# Calculated volume per atom and band gap for crystals of space group I-4

The table lists the volume per atom and band gap of 13 crystals of space group I-4. All values were calculated with PBEsol in the unnamed plane-wave code.

```
crystal     volume per atom (Å³)  band gap (eV)
HfGe5N8                   11.968          1.443
LaYV2O8                   12.396          2.813
ScAl2InN4                 12.443          2.547
TiSiGe2N4                 12.999          0.000
BaCaWPbO6                 14.218          2.662
NiCu2SnSe4                21.463          0.000
Li2HgSiSe4                23.916          1.952
NaIn2AgS4                 25.082          1.017
Si2Ge4SnPb                25.085          0.000
VAlSe4                    25.182          0.258
In2CuAgSe4                25.624          0.000
Cd2GeSnAs4                26.433          0.000
Ca2MgGe2Pb                27.663          0.000
```

The volume per atom is largest for Ca2MgGe2Pb and smallest for HfGe5N8. The values are 27.663 Å³ and 11.968 Å³. Sorting by volume per atom roughly reverses the order by band gap. Crystals with a larger volume per atom mostly have a smaller band gap. NaIn2AgS4 is an exception. Its volume per atom is larger than that of TiSiGe2N4 (25.082 Å³ against 12.999 Å³). Yet its band gap is larger: 1.017 eV against 0.000 eV. For the 3 crystals that contain nitrogen, the volume per atom averages 12.470 Å³. For the remaining crystals it averages 22.706 Å³. The calculations cannot tell whether each crystal can be made. Some of them are known only from calculations.